Comparison of crystals of space group R3 that contain oxygen by net spin moment per atom and band gap

The net spin moment per atom and band gap of 7 crystals of space group R3 that contain oxygen follow, all computed in the unnamed plane-wave code with HSE06. The crystal structures come from an earlier relaxation with PBE.

```
crystal    net moment per atom (μB)  band gap (eV)
Ni3SO6                        0.600           3.02
Hf2FeCuO6                     0.500           1.43
TiIn3O6                       0.052           0.00
Cu2GeSnO6                     0.200           0.00
TiMn2MoO6                     0.200           0.00
CoNi3O6                       0.300           0.00
ScTi2BiO6                     0.200           0.00
```

The net spin moment per atom ranges from 0.052 μB for TiIn3O6 to 0.600 μB for Ni3SO6. Across the table, band gaps and net spin moments per atom mostly rise together. Averaged over the 3 crystals that contain titanium, the net spin moment per atom is 0.151 μB. The others average 0.400 μB.